Transverse speed of sound and elastic constant C44 across crystals of three elements

The table below lists 9 crystals of three elements with their transverse speed of sound and elastic constant C44, all of them calculated with LDA in CP2K 2026.2.

```
crystal           transverse speed of sound (km/s)  C44 (GPa)
Ca2BiCl (P3m1)                                1.56        5.9
Cd3HgTe4 (P-43m)                              1.53       21.2
GaInS3 (R32)                                  2.48       22.1
Cd5Se2S3 (I-4m2)                              1.82       25.2
ZnAl2Te4 (P-42m)                              2.18       31.4
CdPbSe2 (R-3m)                                1.87       34.8
GaIn3As4 (P-43m)                              2.31       39.4
Al2AsP (R3m)                                  3.82       40.4
In2AsP (I-42d)                                2.40       40.7
```

Looking across the table, a higher transverse speed of sound tends to come with a higher elastic constant C44. Compare GaInS3 with CdPbSe2. The transverse speed of sound is higher for GaInS3 (2.48 km/s against 1.87 km/s), but the elastic constant C44 of GaInS3 is lower (22.1 GPa against 34.8 GPa). If you run down the column, In2AsP has the highest elastic constant C44 at 40.7 GPa, and Ca2BiCl has the lowest at 5.9 GPa. Of the crystals here, 3 contain arsenic. Their mean elastic constant C44 is 40.2 GPa, against 23.4 GPa for the others.